**Calculated density of states near the Fermi level and distance to the site's neighbours for point defects in crystals that contain niobium**

Using CP2K 2026.2 with optB88-vdW, the density of states near the Fermi level and distance to the site's neighbours of 8 point defects in crystals that contain niobium were calculated, and they are listed in the following table.

```json
[
  {"crystal": "NbSi2", "crystal structure": "P6_422", "defect": "16.7% As", "DOS within 0.4 eV of the Fermi level (states/eV per atom)": 0.32, "mean distance to neighbours (Å)": 2.9189},
  {"crystal": "Nb", "crystal structure": "bcc", "defect": "12.5% Ba", "DOS within 0.4 eV of the Fermi level (states/eV per atom)": 1.32, "mean distance to neighbours (Å)": 2.9461},
  {"crystal": "Nb2AlCu", "crystal structure": "Pmmm", "defect": "25% Zn, +1% biaxial strain in the (001) plane", "DOS within 0.4 eV of the Fermi level (states/eV per atom)": 0.60, "mean distance to neighbours (Å)": 2.8395},
  {"crystal": "TaNbS8", "crystal structure": "P422", "defect": "12.5% Se", "DOS within 0.4 eV of the Fermi level (states/eV per atom)": 0.25, "mean distance to neighbours (Å)": 2.3718},
  {"crystal": "NbSn2Se3S3", "crystal structure": "P3m1", "defect": "Te-doped, cell of 36 atoms", "DOS within 0.4 eV of the Fermi level (states/eV per atom)": 0.29, "mean distance to neighbours (Å)": 2.8727},
  {"crystal": "NbSe2", "crystal structure": "CdI2 type", "defect": "25% Bi", "DOS within 0.4 eV of the Fermi level (states/eV per atom)": 0.45, "mean distance to neighbours (Å)": 2.8550},
  {"crystal": "NbN", "crystal structure": "NiAs type", "defect": "25% Ta", "DOS within 0.4 eV of the Fermi level (states/eV per atom)": 0.20, "mean distance to neighbours (Å)": 2.2063},
  {"crystal": "Nb6AlIn", "crystal structure": "Pm-3", "defect": "4.17% Ta", "DOS within 0.4 eV of the Fermi level (states/eV per atom)": 1.25, "mean distance to neighbours (Å)": 3.0594}
]
```

As a tendency, the density of states near the Fermi level increases with the distance to the site's neighbours, so crystals with a larger distance to the site's neighbours mostly show a higher density of states near the Fermi level. NbSi2 with 16.7% As goes against this tendency: its distance to the site's neighbours is larger than that of Nb2AlCu with 25% Zn (2.9189 Å against 2.8395 Å), yet its density of states near the Fermi level is lower (0.32 states/eV per atom against 0.60 states/eV per atom). A similar distance to the site's neighbours does not mean a similar density of states near the Fermi level here: NbSi2 with 16.7% As and Nb with 12.5% Ba have 2.9189 Å and 2.9461 Å, but 0.32 states/eV per atom and 1.32 states/eV per atom.